Calculated minimum direct gap and effective electron mass for crystals that contain oxygen

The table below lists the minimum direct gap and effective electron mass of 15 crystals that contain oxygen, calculated with PBEsol in GPAW.

```
crystal            structure  minimum direct gap (eV)  electron mass (mₑ)
AlFe2BiO6                 R3                    0.511                 1.6
TiSiSn2O8                P-1                    2.029                 1.3
SrSnO2                P2_1/m                    1.878                 0.9
Zr3SiO8                 C2/m                    2.481                 0.7
Al2SiSnO6                 R3                    2.281                 0.7
LuScO3                  R-3c                    2.944                 0.6
HfSi3O8                   C2                    5.219                 0.6
YBO3        cubic perovskite                    3.743                 0.5
LuYO3                   R-3c                    2.987                 0.5
SrAs2O6                P-31m                    3.782                 0.5
BaSrBi4O12              P2/m                    1.518                 0.4
NaSbO3                   R-3                    2.978                 0.4
Si3SnO8                 Immm                    3.551                 0.3
Mg2Ga3InO8              R-3m                    2.583                 0.3
SnO2                  P2_1/c                    0.467                 0.2
```

Within this set of crystals, the effective electron mass and the minimum direct gap vary without any clear connection between them. The effective electron mass is largest for AlFe2BiO6, where it reaches 1.6 mₑ, and smallest for SnO2, where it comes to 0.2 mₑ.